# Crystals that contain titanium and their calculated volume per atom, Poisson's ratio, Young's modulus and Debye temperature

Calculations with the unnamed plane-wave code at the r2SCAN level supply the volume per atom, Poisson's ratio, Young's modulus and Debye temperature of the 7 crystals that contain titanium assembled in the table.

| crystal | volume per atom (Å³) | Poisson's ratio | Young's modulus (GPa) | elastic Debye temperature (K) |
|---|---|---|---|---|
| Ti2NbCN2 (I4/mmm) | 10.139 | 0.22 | 499.3 | 871.2 |
| Ti3NbN4 (Cmmm) | 9.809 | 0.24 | 474.5 | 857.7 |
| TiNbCN (P4/mmm) | 10.415 | 0.23 | 491.3 | 828.1 |
| BaSrTiSnO6 (I-4) | 13.033 | 0.25 | 254.7 | 568.4 |
| HfTiNi2O6 (R3) | 10.598 | 0.31 | 213.5 | 521.2 |
| Ti3Co4Rh (R-3m) | 12.458 | 0.37 | 168.7 | 401.1 |
| Ti3Ta3Al2 (R32) | 16.942 | 0.34 | 141.2 | 313.7 |

On the whole, the volume per atom and the Debye temperature move in opposite directions: where the volume per atom is larger, the Debye temperature is usually lower. A counterexample is provided by Ti2NbCN2, whose volume per atom is larger than that of Ti3NbN4 (10.139 Å³ against 9.809 Å³) while its Debye temperature is higher (871.2 K against 857.7 K). The 3 crystals that contain niobium have a mean volume per atom of 10.121 Å³, compared with 13.258 Å³ for the remainder.

Some of the crystals considered here exist only on paper, and calculations of this kind do not reveal whether all of them can be made.